### Crystals of space group C2 that contain germanium: band gaps

For this report, 8 crystals of space group C2 that contain germanium were studied. Their band gaps, as calculated with SCAN in GPAW, are shown in the table. The crystal structures used here had been relaxed beforehand with a different method, PBEsol. The mean atomic mass in the table is not a result of the calculations. It follows directly from the formula of each crystal.

```
crystal    band gap (eV)  mean atomic mass (u)
Si3GeO8             5.45                 23.74
Si2GeO6             5.41                 24.98
Hf2SiGeO8           5.12                 48.81
TiGe2O6             4.73                 32.12
SiGeSn2O8           3.22                 38.84
Ge2Se3S             1.80                 69.04
TiMoSi3Ge           0.00                 50.12
GeSnTe2             0.00                111.63
```

When the crystals are compared, those with a larger band gap usually show a lower mean atomic mass, though there may be exceptions. Hf2SiGeO8 and TiGe2O6 go against this tendency. Hf2SiGeO8 has the larger band gap of the two (5.12 eV against 4.73 eV), but its mean atomic mass (48.81 u) is higher than that of TiGe2O6 (32.12 u). The mean band gap is 4.79 eV for the 5 crystals that contain oxygen and 0.60 eV for the others.